## Calculated lattice parameter b and band gap for crystals of space group P2/c

For 6 crystals of space group P2/c, the lattice parameter b and band gap were calculated with LDA. The calculations were done in Quantum ESPRESSO. The table shows the results.

<table>
<tr><th>crystal</th><th>b (Å)</th><th>band gap (eV)</th></tr>
<tr><td>YTaO4</td><td>5.3483</td><td>3.98</td></tr>
<tr><td>LaTaO4</td><td>5.6045</td><td>3.89</td></tr>
<tr><td>ScTaO4</td><td>5.6141</td><td>4.12</td></tr>
<tr><td>TaInO4</td><td>5.7417</td><td>3.72</td></tr>
<tr><td>YTaS4</td><td>6.4716</td><td>0.86</td></tr>
<tr><td>YTaSe4</td><td>6.7938</td><td>0.42</td></tr>
</table>

- The largest band gap in the table belongs to ScTaO4 (4.12 eV). The smallest band gap belongs to YTaSe4 (0.42 eV).
- The columns for lattice parameter b and band gap show a trend. The band gap mostly decreases as the lattice parameter b increases.
- The trend does not hold for ScTaO4 and YTaO4. ScTaO4 has a lattice parameter b of 5.6141 Å, while YTaO4 has 5.3483 Å. However, ScTaO4 has a band gap of 4.12 eV, which is larger than the 3.98 eV of YTaO4.
- The series ScTaO4 4.12 eV, YTaO4 3.98 eV, LaTaO4 3.89 eV follows one group of the periodic table downward. The band gap becomes smaller at every step.

LDA tends to give band gaps below the measured values.